### Maximum atomic spin moment and outward shift of the neighbours for a set of titanium vacancies

The table below lists the maximum atomic spin moment and outward shift of the neighbours of 14 titanium vacancies, all calculated with r2SCAN in the unnamed plane-wave code.

```
crystal     crystal structure                                                                  defect  max. spin moment of an atom (μB)  mean outward shift of neighbours (Å)
BaSr2Ti3O9              P-3m1                              Ti vacancy (site 1 of 2), cell of 29 atoms                              0.89                                 0.172
ZrTi2Pb3O9               Pmm2                                            Ti vacancy, cell of 29 atoms                              0.88                                 0.189
TiCoSb           half-Heusler                                            Ti vacancy, cell of 23 atoms                              0.86                                 0.005
Y2Ti2O7                 Fd-3m                                            Ti vacancy, cell of 43 atoms                              0.86                                 0.178
Sr2TiO4                  Immm  Ti vacancy, −0.75% biaxial strain in the (100) plane, cell of 34 atoms                              0.80                                 0.114
Ti3PbO8                  Cmmm                              Ti vacancy (site 1 of 2), cell of 23 atoms                              0.77                                 0.230
Zr2HfTiO8                 I-4                                            Ti vacancy, cell of 47 atoms                              0.76                                 0.167
ZrHf2TiO8                 I-4                                            Ti vacancy, cell of 47 atoms                              0.75                                 0.163
TiO2                   C222_1                                            Ti vacancy, cell of 35 atoms                              0.74                                -0.117
NaTi2BiO6                  R3                              Ti vacancy (6-fold site), cell of 29 atoms                              0.72                                 0.275
La2Ti2O7                Fd-3m                                            Ti vacancy, cell of 43 atoms                              0.64                                 0.264
Sr2HfTiO6                I4/m                                            Ti vacancy, cell of 39 atoms                              0.47                                 0.084
HfTi3O8                  Immm                              Ti vacancy (site 1 of 2), cell of 35 atoms                              0.30                                 0.304
Ti2AlNi2P                 R3m                              Ti vacancy (4-fold site), cell of 23 atoms                              0.00                                -0.024
```

In this table, the maximum atomic spin moment and the outward shift of the neighbours show no clear relation to each other. Of the crystals in the table, the Ti vacancy in BaSr2Ti3O9 has the largest maximum atomic spin moment, at 0.89 μB, and the Ti vacancy in Ti2AlNi2P has the smallest, at 0.00 μB. Compare the Ti vacancy in ZrHf2TiO8 with the Ti vacancy in TiO2. Their maximum atomic spin moment is almost identical, at 0.75 μB and 0.74 μB, yet the outward shift of the neighbours is 0.163 Å for the Ti vacancy in ZrHf2TiO8 and -0.117 Å for the Ti vacancy in TiO2.